Films with (110) faces that contain selenium and their calculated mean nearest-neighbour distance and minimum direct gap

Unnamed-code calculations at the r2SCAN level were carried out for 14 films with (110) faces that contain selenium, and the resulting mean nearest-neighbour distance and minimum direct gap are tabulated below.

| crystal | crystal structure | film | mean nearest-neighbour distance (Å) | minimum direct gap (eV) |
|---|---|---|---|---|
| BaSe(110) | rock salt | 11.6 Å | 3.2260 | 1.89 |
| KNaSe(110) | half-Heusler | 7.7 Å | 3.0430 | 2.33 |
| Pb2SeS(110) | P4mm | 15.3 Å | 2.8263 | 1.04 |
| CdSn4Se5(110) | I4/m | 13.2 Å | 2.7307 | 0.88 |
| BiAsSe(110) | Pnma | 8.7 Å | 2.6180 | 1.25 |
| CdSe(110) | zinc blende | 11.0 Å | 2.6131 | 1.65 |
| SnSeS(110) | Imma | 8.1 Å | 2.5611 | 1.00 |
| InAgSe2(110) | I-42d | 6.6 Å | 2.5575 | 1.75 |
| Mg5Zn5Te6Se4(110) | – | 11 Å, Se at the surface | 2.5482 | 2.25 |
| AlAgSe2(110) | I-42d | 10.7 Å | 2.4196 | 2.23 |
| PdAsSe(110) | P2_13 | 4.3 Å | 2.4040 | 0.28 |
| CuBSe2(110) | I-42d | 5.6 Å | 2.0867 | 1.01 |
| Bi2SeO6(110) | Ccce | 8.0 Å | 1.8853 | 3.14 |
| Th5Si5Se4O16(110) | – | 13 Å, Se at the surface | 1.8462 | 2.00 |

Of all entries, the minimum direct gap is largest for Bi2SeO6(110) (3.14 eV) and smallest for PdAsSe(110) (0.28 eV). The values in the table give no indication of a clear link between the mean nearest-neighbour distance and the minimum direct gap. Although SnSeS(110) and Mg5Zn5Te6Se4(110) have almost equal mean nearest-neighbour distances, 2.5611 Å and 2.5482 Å, their minimum direct gaps are clearly different, at 1.00 eV and 2.25 eV.